# Transverse speed of sound, bulk modulus and minimum optical phonon frequency for a set of crystals that contain titanium

The table lists transverse speed of sound, bulk modulus and minimum optical phonon frequency for 7 crystals that contain titanium. All values were calculated with PET-OMAD-S in UPET 0.3.1.

```
crystal            transverse speed of sound (km/s)  bulk modulus (GPa)  min. optical phonon at Γ (cm⁻¹)
Hf2Ti3VN6 (Cm)                                 4.12               253.9                              123
HfTi3N2 (Amm2)                                 4.02               193.6                               96
TiCu (Pnma)                                    2.64               129.7                               35
Zr2HfTiSi8 (Amm2)                              4.08               129.5                              140
Ti2Sn (P6_3/mmc)                               2.83               113.7                               52
Ti4Al3Ga (Cmmm)                                3.71               110.6                              145
TiAl4 (I4/mmm)                                 3.43                84.0                               76
```

A higher minimum optical phonon frequency mostly goes with a higher transverse speed of sound here. Compare Ti4Al3Ga (minimum optical phonon frequency 145 cm⁻¹, transverse speed of sound 3.71 km/s) with Hf2Ti3VN6 (minimum optical phonon frequency 123 cm⁻¹, transverse speed of sound 4.12 km/s). Ti4Al3Ga has the higher minimum optical phonon frequency, yet the lower transverse speed of sound. Of all entries, Hf2Ti3VN6 has the highest transverse speed of sound (4.12 km/s) and TiCu the lowest (2.64 km/s).